What follows are calculated density, formation energy and volume per atom for 19 crystals that contain tungsten. I did the calculations in the unnamed code at the r2SCAN level. The column with the mean atomic mass is taken from the formula, not from the calculations.

| crystal | structure | density (g/cm³) | formation energy (eV/atom) | mean atomic mass (u) | volume per atom (Å³) |
|---|---|---|---|---|---|
| WMoO6 | P2_1/m | 5.554 | -2.17 | 46.97 | 14.045 |
| WMoSn2O10 | Pm | 5.060 | -1.76 | 48.37 | 15.873 |
| WSiN2 | P3m1 | 9.592 | -0.68 | 59.98 | 10.384 |
| HfWO5 | Pmn2_1 | 7.369 | -2.81 | 63.19 | 14.239 |
| BaW2O6 | C2/m | 7.322 | -2.55 | 66.78 | 15.144 |
| CrWPO | P4/nmm | 7.212 | -0.96 | 70.70 | 16.278 |
| HfWSi4 | F222 | 8.924 | -0.32 | 79.11 | 14.720 |
| WMoSi2Ge2 | P4/mmm | 9.378 | -0.17 | 80.20 | 14.201 |
| WMoSiN | Pmm2 | 10.466 | -0.12 | 80.47 | 12.767 |
| W4Si7Ge | Amm2 | 10.209 | -0.24 | 83.72 | 13.617 |
| TiW5N6 | P-31m | 14.615 | -0.53 | 87.59 | 9.952 |
| Ta5W2C7 | R-3m | 14.761 | -0.46 | 96.89 | 10.900 |
| W2SiGe3 | Amm2 | 11.598 | 0.04 | 102.28 | 14.643 |
| W3N2 | R-3m | 16.970 | 0.05 | 115.91 | 11.342 |
| W2B | I4/mcm | 17.086 | -0.27 | 126.16 | 12.261 |
| PtWMo2 | P4/mmm | 15.340 | -0.05 | 142.71 | 15.448 |
| Nb2W3 | Fmmm | 14.759 | -0.05 | 147.47 | 16.592 |
| Ta3WMo2 | P4/mmm | 15.236 | -0.16 | 153.10 | 16.686 |
| Ir3W | P6_3/mmc | 21.863 | -0.36 | 190.12 | 14.441 |

Of all the crystals here, W3N2 has the highest formation energy, 0.05 eV/atom, and HfWO5 the lowest formation energy, -2.81 eV/atom. As far as I can see, formation energy and mean atomic mass tend to rise together here. An exception I noticed is WMoSiN: its formation energy of -0.12 eV/atom is above the -0.36 eV/atom of Ir3W, but its mean atomic mass, 80.47 u, is lower than the 190.12 u I get for Ir3W. I see this again for WMoSi2Ge2 against Ta5W2C7. The values of -0.17 eV/atom and -0.46 eV/atom make WMoSi2Ge2 the one with the higher formation energy, whereas its mean atomic mass, at 80.20 u, is lower than the value for Ta5W2C7, 96.89 u.